Calculated band gaps of crystals that contain bromine

Listed here are 9 crystals that contain bromine with their band gaps, calculated with PW91 in Quantum ESPRESSO 7.5. The structures used here had been relaxed with PBE. The mean atomic mass is not a calculated result. It follows from the formula.

| crystal | band gap (eV) | mean atomic mass (u) |
|---|---|---|
| ScAlBr2Cl4 (P-1) | 2.08 | 46.69 |
| ScAlBr4Cl2 (P-1) | 2.14 | 57.81 |
| ScAlBr5Cl (P1) | 2.09 | 63.36 |
| ScAlBr6 (R-3) | 2.06 | 68.92 |
| CsKBr2 (R-3m) | 4.26 | 82.95 |
| Sc2I3Br3 (P-6) | 1.34 | 88.79 |
| Rb2SrPbBr6 (P2_1/c) | 2.64 | 94.52 |
| PtPbBr6 (R-3m) | 1.10 | 110.21 |
| La2I3Br3 (P-6) | 2.62 | 112.28 |

In this set, the mean atomic mass does not follow the band gap in any clear way.